Listed here are 6 crystals of space group I-42m that contain tellurium with their transverse speed of sound, lattice parameter a, Poisson's ratio and longitudinal speed of sound. The values come from calculations with r2SCAN, run in the unnamed code.

<table>
<tr><th>crystal</th><th>transverse speed of sound (km/s)</th><th>a (Å)</th><th>Poisson's ratio</th><th>longitudinal speed of sound (km/s)</th></tr>
<tr><td>Cu2HgSiTe4</td><td>1.93</td><td>6.15</td><td>0.305</td><td>3.653</td></tr>
<tr><td>Li2HgSiTe4</td><td>1.55</td><td>6.23</td><td>0.316</td><td>2.984</td></tr>
<tr><td>K2AlInTe4</td><td>1.68</td><td>8.70</td><td>0.239</td><td>2.863</td></tr>
<tr><td>AlNi2AgTe4</td><td>1.44</td><td>6.00</td><td>0.405</td><td>3.589</td></tr>
<tr><td>Au2HgSiTe4</td><td>1.44</td><td>6.35</td><td>0.363</td><td>3.102</td></tr>
<tr><td>Ag2HgSiTe4</td><td>1.52</td><td>6.32</td><td>0.353</td><td>3.184</td></tr>
</table>

K2AlInTe4 shows the largest lattice parameter a in the table (8.70 Å), while AlNi2AgTe4 shows the smallest (6.00 Å). The lattice parameter a and the longitudinal speed of sound mostly move in opposite directions in this table. Compared with AlNi2AgTe4, Cu2HgSiTe4 has a larger lattice parameter a, 6.15 Å against 6.00 Å. Even so, its longitudinal speed of sound of 3.653 km/s is higher than that of AlNi2AgTe4, 3.589 km/s. With each step down the group, the lattice parameter a increases: Cu2HgSiTe4 6.15 Å, Ag2HgSiTe4 6.32 Å, Au2HgSiTe4 6.35 Å.